Elastic constant C44, Fermi velocity and density for a set of crystals of two elements

We calculated the elastic constant C44, Fermi velocity and density of 7 crystals of two elements with optB88-vdW in CP2K 2026.2 and give the results in the table.

```
crystal	C44 (GPa)	mean Fermi velocity (×10⁵ m/s)	density (g/cm³)
YIn (CsCl type)	41.9	4.246	6.367
InNi (CsCl type)	54.1	7.559	9.102
Zr2Pd (I4/mmm)	62.2	4.032	7.882
OsO3 (ReO3 type)	66.2	6.913	7.495
ScPd3 (Cu3Au type)	84.9	3.561	9.422
ZnNi (CsCl type)	99.8	4.800	8.495
WP (WC type)	166.6	6.506	12.069
```

The elastic constant C44 is highest for WP (166.6 GPa) and lowest for YIn (41.9 GPa). In most cases a crystal whose elastic constant C44 is higher than another's also has a density that is higher. This does not hold for OsO3 against InNi. With 66.2 GPa its elastic constant C44 is higher than the 54.1 GPa of InNi, but its density is lower: 7.495 g/cm³ compared with 9.102 g/cm³.